The table lists minimum direct gap, electron affinity and ionisation energy for 10 films with (11-20) faces, all calculated with optB88-vdW in VASP 6.6.1. Relaxation of the structures had been done with PBE, ahead of the calculations listed here.

```json
[
  {"crystal": "SnPbTe3(11-20)", "crystal structure": "R3m", "film": "6.5 Å", "minimum direct gap (eV)": 0.456, "electron affinity (eV)": 4.66, "ionisation energy (eV)": 5.0},
  {"crystal": "GeSnTeSe(11-20)", "crystal structure": "R3m", "film": "6.3 Å", "minimum direct gap (eV)": 0.892, "electron affinity (eV)": 4.41, "ionisation energy (eV)": 5.0},
  {"crystal": "GeSnSe2(11-20)", "crystal structure": "R3m", "film": "6.2 Å", "minimum direct gap (eV)": 0.983, "electron affinity (eV)": 4.33, "ionisation energy (eV)": 4.9},
  {"crystal": "AlInP2(11-20)", "crystal structure": "–", "film": "8 Å, P at the surface", "minimum direct gap (eV)": 1.674, "electron affinity (eV)": 4.21, "ionisation energy (eV)": 5.7},
  {"crystal": "SnPbSeS(11-20)", "crystal structure": "R3m", "film": "6.4 Å", "minimum direct gap (eV)": 0.870, "electron affinity (eV)": 4.18, "ionisation energy (eV)": 4.6},
  {"crystal": "Al2In2SbP3(11-20)", "crystal structure": "–", "film": "8 Å, Sb at the surface", "minimum direct gap (eV)": 1.383, "electron affinity (eV)": 3.98, "ionisation energy (eV)": 5.4},
  {"crystal": "CaAl2Si2(11-20)", "crystal structure": "–", "film": "8 Å, Ca at the surface", "minimum direct gap (eV)": 0.836, "electron affinity (eV)": 3.70, "ionisation energy (eV)": 4.1},
  {"crystal": "Si5Ge(11-20)", "crystal structure": "P3m1", "film": "7.8 Å, H-capped", "minimum direct gap (eV)": 1.319, "electron affinity (eV)": 3.65, "ionisation energy (eV)": 5.0},
  {"crystal": "BaHfBiSb(11-20)", "crystal structure": "R3m", "film": "4.4 Å", "minimum direct gap (eV)": 0.797, "electron affinity (eV)": 3.41, "ionisation energy (eV)": 4.2},
  {"crystal": "SrCaAl4Si4(11-20)", "crystal structure": "–", "film": "8 Å, Sr at the surface", "minimum direct gap (eV)": 0.594, "electron affinity (eV)": 3.34, "ionisation energy (eV)": 3.7}
]
```

A tendency showed between minimum direct gap and ionisation energy: the two mostly rose together. The comparison of SnPbSeS(11-20) with SnPbTe3(11-20) ran the other way. With 0.870 eV against 0.456 eV, SnPbSeS(11-20) had the larger minimum direct gap, yet its ionisation energy of 4.6 eV was lower than the 5.0 eV of SnPbTe3(11-20). The minimum direct gap ranged from 0.456 eV for SnPbTe3(11-20) to 1.674 eV for AlInP2(11-20).